## Crystals of space group C2/m: mean nearest-neighbour distance, net spin moment per atom and formation energy

This table gives calculated mean nearest-neighbour distance, net spin moment per atom and formation energy of 9 crystals of space group C2/m. The calculations were done with PBEsol in VASP. Mean atomic masses are taken from the formulas, not from the calculations.

```
crystal    mean atomic mass (u)  mean nearest-neighbour distance (Å)  net moment per atom (μB)  formation energy (eV/atom)
Cu2P2O7                    27.4                               1.6032                      0.17                      -1.661
V3IrO8                     39.4                               1.9025                      0.13                      -2.075
ScFe2BiO6                  46.2                               1.9678                      0.39                      -1.570
Sr2NbRuO6                  46.5                               2.0993                      0.10                      -2.561
LiCrS2                     30.8                               2.4177                      0.00                      -1.030
CoNi2                      58.8                               2.4270                      0.97                       0.004
Co3Ni                      58.9                               2.4378                      1.36                       0.013
Co6Ir                      78.0                               2.4403                      1.35                       0.050
V2TeSe                     77.1                               2.5302                      0.82                      -0.333
```

- At 2.5302 Å, the mean nearest-neighbour distance of V2TeSe is the largest in the table. At 1.6032 Å, that of Cu2P2O7 is the smallest.
- For most crystals, the larger the mean nearest-neighbour distance, the higher the mean atomic mass.
- Compare LiCrS2 and ScFe2BiO6. With 2.4177 Å, the mean nearest-neighbour distance of LiCrS2 is larger than the 1.9678 Å of ScFe2BiO6, yet its mean atomic mass, 30.8 u, is lower than 46.2 u.
- The mean nearest-neighbour distance hardly separates LiCrS2 (2.4177 Å) from Co6Ir (2.4403 Å), while the mean atomic mass does, with 30.8 u against 78.0 u.